The values below are volume per atom, formation energy, density and density of states near the Fermi level of 11 crystals that contain oxygen, computed with LDA as implemented in SIESTA 5.4.2.

<table>
<tr><th>crystal</th><th>volume per atom (Å³)</th><th>formation energy (eV/atom)</th><th>density (g/cm³)</th><th>DOS within 0.2 eV of the Fermi level (states/eV per atom)</th></tr>
<tr><td>KScNb2O6 (I-42m)</td><td>11.707</td><td>−3.03</td><td>5.19</td><td>0.587</td></tr>
<tr><td>TiCrO3 (R3c)</td><td>9.386</td><td>−2.93</td><td>5.23</td><td>0.620</td></tr>
<tr><td>CuO2 (R-3m)</td><td>9.169</td><td>−0.32</td><td>5.77</td><td>0.769</td></tr>
<tr><td>CuSnO2 (I4mm)</td><td>15.126</td><td>−1.08</td><td>5.88</td><td>0.524</td></tr>
<tr><td>WMoO5 (Amm2)</td><td>12.869</td><td>−2.42</td><td>6.63</td><td>0.290</td></tr>
<tr><td>TiTaO4 (Cmmm)</td><td>10.767</td><td>−3.42</td><td>7.53</td><td>0.587</td></tr>
<tr><td>BaNaTa2O6 (P4/mmm)</td><td>12.595</td><td>−3.35</td><td>8.15</td><td>0.157</td></tr>
<tr><td>TaNbO4 (Cmmm)</td><td>11.416</td><td>−3.11</td><td>8.19</td><td>0.465</td></tr>
<tr><td>PbSbO3 (cubic perovskite)</td><td>14.534</td><td>−1.35</td><td>8.61</td><td>0.151</td></tr>
<tr><td>NbPbO3 (cubic perovskite)</td><td>12.972</td><td>−2.43</td><td>8.91</td><td>0.386</td></tr>
<tr><td>TaWO4 (Cmmm)</td><td>11.040</td><td>−2.76</td><td>10.75</td><td>0.424</td></tr>
</table>

The volume per atom generally runs against the density of states near the Fermi level: a higher density of states near the Fermi level mostly comes with a smaller volume per atom. Against this tendency, CuSnO2 combines a higher density of states near the Fermi level than BaNaTa2O6 (0.524 states/eV per atom against 0.157 states/eV per atom) with a volume per atom that is larger (15.126 Å³ against 12.595 Å³). The highest density of states near the Fermi level in the table belongs to CuO2 (0.769 states/eV per atom), the lowest to PbSbO3 (0.151 states/eV per atom).

Volumes from LDA are usually slightly smaller than measured ones, which makes the densities slightly too high.